### Electron affinity and band gap computed for films with (11-20) faces

The following data cover 10 films with (11-20) faces. For each crystal they give the electron affinity and band gap, calculated with PBE0 in the unnamed code. Before these calculations, all structures had been relaxed with PBEsol.

```
crystal,crystal structure,film,electron affinity (eV),band gap (eV)
AlGa4Sb5(11-20),R3m,8.7 Å,3.488,1.75
Al2TeC(11-20),R3m,10.8 Å,3.392,1.92
Sc3InN4(11-20),R-3m,8.0 Å,2.404,2.07
AlIn4Sb2P3(11-20),R3m,8.6 Å,3.413,2.27
Pb5Te2Se2S(11-20),R3m,4.4 Å,2.796,2.62
Zn5Te3S2(11-20),R3m,8.2 Å,2.814,3.49
MgGaInO4(11-20),R3m,6.7 Å,3.337,4.10
ScZnInO4(11-20),R3m,8.5 Å,2.522,4.19
ZnS(11-20),P6_3mc,3.8 Å,2.378,4.88
LaAlO3(11-20),R-3c,10.7 Å,1.659,5.96
```

- Crystals with a larger band gap tend to have a smaller electron affinity.
- MgGaInO4(11-20) runs against this tendency when compared with Sc3InN4(11-20). Its band gap is larger, with 4.10 eV as opposed to 2.07 eV. Its electron affinity, however, is larger, with 3.337 eV as opposed to 2.404 eV.
- The mean band gap is 4.75 eV over the 3 crystals that contain oxygen. Over all other crystals it is 2.71 eV.
- Across the table, the band gap is largest for LaAlO3(11-20) and smallest for AlGa4Sb5(11-20). The two values are 5.96 eV and 1.75 eV.